Here we have 6 selenium-doped crystals, and for each of them the maximum atomic spin moment and gap between filled and empty levels as calculated with LDA. The calculations were run in SIESTA. For the structures themselves we relied on a previous relaxation with r2SCAN.

| crystal | crystal structure | defect | max. spin moment of an atom (μB) | gap between filled and empty levels (eV) |
|---|---|---|---|---|
| RbKIBr | P4/mmm | Se-doped, cell of 32 atoms | 0.8 | 0.0 |
| BaBrF | P4/nmm | Se-doped, cell of 24 atoms | 0.8 | 0.0 |
| CdCl2 | – | Se-doped, sheet, cell of 36 atoms | 0.7 | 0.2 |
| CsClO3 | R3m | Se-doped, cell of 35 atoms | 0.2 | 0.5 |
| BaClF | P4/nmm | Se-doped, cell of 24 atoms | 0.8 | 0.0 |
| ZnI2 | – | Se-doped, sheet, cell of 36 atoms | 0.7 | 0.4 |

There is an inverse tendency here: a larger maximum atomic spin moment usually comes with a smaller gap between filled and empty levels.